### Density and band gap of crystals of space group Cm that contain sulfur

Here we have 11 crystals of space group Cm that contain sulfur. For each one, the density and band gap were calculated with r2SCAN+D3(BJ) in the unnamed code.

| crystal | density (g/cm³) | band gap (eV) |
|---|---|---|
| Si2TeS3 | 2.8 | 2.16 |
| Zr2SeS3 | 4.2 | 1.02 |
| WMo3Se4S4 | 6.6 | 1.01 |
| Si2Te3S | 3.9 | 0.93 |
| Zr3Se5S | 5.1 | 0.70 |
| GeSn2Se5S | 5.5 | 0.63 |
| Zr3TiSe4S4 | 4.5 | 0.51 |
| TiVW2Te3S5 | 6.8 | 0.00 |
| Ta2WMoS8 | 6.7 | 0.00 |
| TaMoS4 | 6.1 | 0.00 |
| Ti2W2Te3S5 | 6.6 | 0.00 |

Now compare the band gap with the density. Crystals whose band gap is larger mostly have a lower density. This is a tendency, not a strict rule. Not every pair follows this. For WMo3Se4S4, the band gap is 1.01 eV, above the 0.51 eV of Zr3TiSe4S4. But the density of WMo3Se4S4 is 6.6 g/cm³, which is higher than the 4.5 g/cm³ of Zr3TiSe4S4. Take the 4 crystals that contain tungsten as one group. Their density averages 6.7 g/cm³. Everything else averages 4.6 g/cm³.